Calculations with PBEsol in GPAW provided the band gap and effective electron mass of the 9 sheets that contain molybdenum in the table. All crystal structures were relaxed beforehand with r2SCAN.

| crystal | band gap (eV) | electron mass (mₑ) |
|---|---|---|
| W2Mo2Te4SeS3 | 1.1 | 0.54 |
| WMoTe2S2 | 1.0 | 0.54 |
| WMoTe2SeS | 1.2 | 0.54 |
| W2Mo2Te4Se3S | 1.3 | 0.51 |
| W2MoTeSe2S3 | 1.5 | 0.47 |
| WMoTe2Se2 | 1.3 | 0.46 |
| W2MoTe3Se2S | 1.2 | 0.45 |
| W2MoTe2Se2S2 | 1.4 | 0.41 |
| W2MoSe2S4 | 1.6 | 0.40 |

Crystals with a larger band gap tend to have a smaller effective electron mass, although not without exception. One deviation concerns W2Mo2Te4Se3S and W2MoTe3Se2S: with 1.3 eV against 1.2 eV, W2Mo2Te4Se3S has the larger band gap, yet its effective electron mass, 0.51 mₑ, is larger than the 0.45 mₑ of W2MoTe3Se2S.